We calculate the band gap and mean nearest-neighbour distance of 8 crystals of space group Cmmm that contain silicon with r2SCAN, using the unnamed plane-wave code, and collect the results in the table below.

| crystal | band gap (eV) | mean nearest-neighbour distance (Å) |
|---|---|---|
| TiSiO4 | 1.49 | 1.821 |
| HfSiO4 | 2.42 | 1.844 |
| ZrHfSi2O8 | 2.18 | 1.846 |
| ZrSiO4 | 1.96 | 1.848 |
| Co3NiSi8 | 0.00 | 2.294 |
| CdCo6Cu2Si3 | 0.00 | 2.359 |
| Ti2SiGe | 0.00 | 2.604 |
| TiSi | 0.00 | 2.637 |

The data show a broad trend in which the mean nearest-neighbour distance is smaller where the band gap is larger. Compared with TiSiO4, ZrHfSi2O8 has a larger band gap (2.18 eV against 1.49 eV) but a larger mean nearest-neighbour distance (1.846 Å against 1.821 Å), contrary to the trend. The 4 crystals that contain oxygen have a mean band gap of 2.01 eV, and the others one of 0.00 eV.